Crystals of space group C2: calculated mean nearest-neighbour distance and density

We calculated the mean nearest-neighbour distance and density of 11 crystals of space group C2 with MACE-MPA-0, using MACE, and the results are collected in the table. Whether all of these crystals can be made is not something such calculations reveal. Some of them exist only on paper.

```
crystal        mean nearest-neighbour distance (Å)  density (g/cm³)
Y3Sc3Ta2O14                                  2.053              5.8
HfTi                                         2.958              9.5
Al5Sb2P3                                     2.437              3.3
Si4Ge3CO16                                   1.599              2.9
Si2Ge5Sn2Pb                                  2.498              5.5
Ti3Se2O4                                     1.947              2.7
HfSi2O6                                      1.664              3.7
LiScAs2O7                                    1.778              3.6
Mg3Zn3Al4N8                                  1.952              3.9
Zn2Cu4GeSnSe8                                2.448              5.4
ZrTiGe4O12                                   1.780              4.1
```

- The highest density in the table belongs to HfTi, at 9.5 g/cm³, and the lowest to Ti3Se2O4, at 2.7 g/cm³.
- If we compare the mean nearest-neighbour distance with the density, we find that the two rise together for the most part.
- Al5Sb2P3 does not fit this tendency: its mean nearest-neighbour distance is larger than that of ZrTiGe4O12 (2.437 Å against 1.780 Å), yet its density is lower (3.3 g/cm³ against 4.1 g/cm³).
- If we separate out the 6 crystals that contain oxygen, their mean density is 3.8 g/cm³, against 5.5 g/cm³ for the rest.